Crystals of four elements: minimum direct gaps

For 6 crystals of four elements, I calculated the minimum direct gaps with PBE+D3(BJ) in SIESTA 5.4.2. The results are in the table below. The structures were not relaxed in these calculations but had been relaxed with r2SCAN before. The mean atomic mass in the table is not a result of the calculations. It follows directly from the formula.

| crystal | structure | mean atomic mass (u) | minimum direct gap (eV) |
|---|---|---|---|
| HgSnH2O4 | Pmc2_1 | 48.2 | 0.375 |
| Cu2ZnSnS4 | I-4 | 54.9 | 0.409 |
| Ga6Sb2AsP3 | C2 | 69.1 | 0.511 |
| Si3Ge2SnN8 | C2 | 32.9 | 2.597 |
| MgZnSiO4 | Imma | 26.0 | 3.266 |
| CaMgSi2O6 | C2/c | 21.7 | 5.234 |

- The minimum direct gap and the mean atomic mass tend to move in opposite directions: crystals with a larger minimum direct gap mostly show a lower mean atomic mass.
- This does not hold for Ga6Sb2AsP3 and HgSnH2O4. The minimum direct gap of Ga6Sb2AsP3 is larger, at 0.511 eV against 0.375 eV, but its mean atomic mass is higher, at 69.1 u against 48.2 u.
- The minimum direct gap ranges from 0.375 eV for HgSnH2O4 to 5.234 eV for CaMgSi2O6.
- The 3 crystals that contain silicon have a mean minimum direct gap of 3.699 eV, the others one of 0.432 eV.